# Table of minimum direct gaps for crystals that contain gallium

The minimum direct gaps given here for 8 crystals that contain gallium are calculated values, obtained with rev-vdW-DF2 in VASP. The geometries were taken from an earlier relaxation with PBEsol. The mean atomic mass follows from the composition and is therefore not a calculated result.

\begin{tabular}{lrr}
\hline
crystal & minimum direct gap (eV) & mean atomic mass (u) \\
\hline
LuGaO3 (C2/m) & 3.030 & 59 \\
GaAlN2 (P3m1) & 2.878 & 31 \\
ScGaBi2O6 (R-3) & 2.737 & 63 \\
Sc2GaInO6 (P-3m1) & 2.211 & 37 \\
Ga2S3 (Cc) & 1.782 & 47 \\
AlGa2As3 (Imm2) & 0.788 & 65 \\
Ga3AlAs4 (I-42m) & 0.661 & 67 \\
GaAs (zinc blende) & 0.252 & 72 \\
\hline
\end{tabular}

Among the crystals listed, LuGaO3 has the largest minimum direct gap, at 3.030 eV, and GaAs the smallest, at 0.252 eV. In most cases, the mean atomic mass is lower where the minimum direct gap is larger. An exception is formed by LuGaO3 and Sc2GaInO6: LuGaO3 has the larger minimum direct gap (3.030 eV against 2.211 eV), yet its mean atomic mass is higher (59 u against 37 u). Averaged over the 3 crystals that contain arsenic, the minimum direct gap is 0.567 eV, compared with 2.528 eV for the rest of the table.